Calculations with PET-OMAD-S in UPET have given us the Young's modulus, heat capacity at 300 K and formation energy of 14 crystals of space group Pm-3m that contain sulfur, which are set out in the table below.

| crystal | Young's modulus (GPa) | isobaric heat capacity at 300 K (J/(K·mol of atoms)) | formation energy (eV/atom) |
|---|---|---|---|
| SrCa3S4 | 93 | 23.77 | −2.1968 |
| Y3ScS4 | 114 | 23.06 | −2.1011 |
| BaCa3S4 | 85 | 24.07 | −2.0852 |
| YSc3S4 | 134 | 22.87 | −2.0324 |
| Sr4TeS3 | 72 | 24.64 | −2.0112 |
| Sc4SN3 | 319 | 20.82 | −1.8415 |
| Sc4Se3S | 115 | 23.48 | −1.7651 |
| Li8SeS3 | 71 | 21.84 | −1.3337 |
| Mg3PbS4 | 102 | 24.42 | −1.1225 |
| K8Se3S | 22 | 25.43 | −1.0867 |
| K8SeS3 | 26 | 24.97 | −1.0851 |
| Na8SeS3 | 40 | 24.60 | −1.0606 |
| SrPb3S4 | 70 | 25.05 | −0.9788 |
| LaPb3S4 | 48 | 24.91 | −0.9387 |

The table suggests that a higher Young's modulus goes, more often than not, with a lower heat capacity at 300 K. This tendency does not hold everywhere. Mg3PbS4 has a higher Young's modulus than Li8SeS3 (102 GPa against 71 GPa), yet its heat capacity at 300 K of 24.42 J/(K·mol of atoms) is higher than the 21.84 J/(K·mol of atoms) of Li8SeS3. The values Li8SeS3 71 GPa, Na8SeS3 40 GPa, K8SeS3 26 GPa show the Young's modulus falling with every step down the group of the one element that changes.